This table holds calculated densities of states near the Fermi level for 16 crystals that contain sulfur. The method was r2SCAN, and the program was GPAW 26.7.0. Relaxation of the structures preceded these runs and used rev-vdW-DF2. The column of mean atomic mass needs no calculation. The formula fixes it.

| crystal | DOS within 0.2 eV of the Fermi level (states/eV per atom) | mean atomic mass (u) |
|---|---|---|
| Ga2Ge2S5 (P-3m1) | 0.083 | 49.45 |
| Cd4Te2SeS (Pm) | 0.136 | 101.98 |
| VWS4 (P-6m2) | 0.168 | 60.50 |
| VPt2Se3S3 (P3m1) | 0.268 | 86.02 |
| Hf2TeSeS2 (P3m1) | 0.276 | 104.61 |
| MnCrP2S6 (C2) | 0.308 | 36.12 |
| HfWTe2S2 (P-6m2) | 0.317 | 113.61 |
| NbFeSe2S2 (P2/m) | 0.352 | 61.80 |
| WS2 (CdI2 type) | 0.376 | 82.65 |
| TaMoSe3S (P3m1) | 0.411 | 90.98 |
| NbWS4 (P-6m2) | 0.423 | 67.50 |
| NbWSeS3 (P3m1) | 0.448 | 75.32 |
| Ni2SI2O (Pmm2) | 0.507 | 69.87 |
| ZrMoS4 (P2/m) | 0.612 | 52.57 |
| Cu2SeS (P4mm) | 0.729 | 59.53 |
| NbSeS (P-3m1) | 0.878 | 67.98 |

The density of states near the Fermi level is highest for NbSeS and lowest for Ga2Ge2S5. The two values are 0.878 states/eV per atom and 0.083 states/eV per atom. In this set, the mean atomic mass does not follow the density of states near the Fermi level. The 3 crystals that contain tellurium have a mean density of states near the Fermi level of 0.243 states/eV per atom. The rest average 0.428 states/eV per atom. Whether each crystal can be made is not known from these calculations. Some are paper structures only.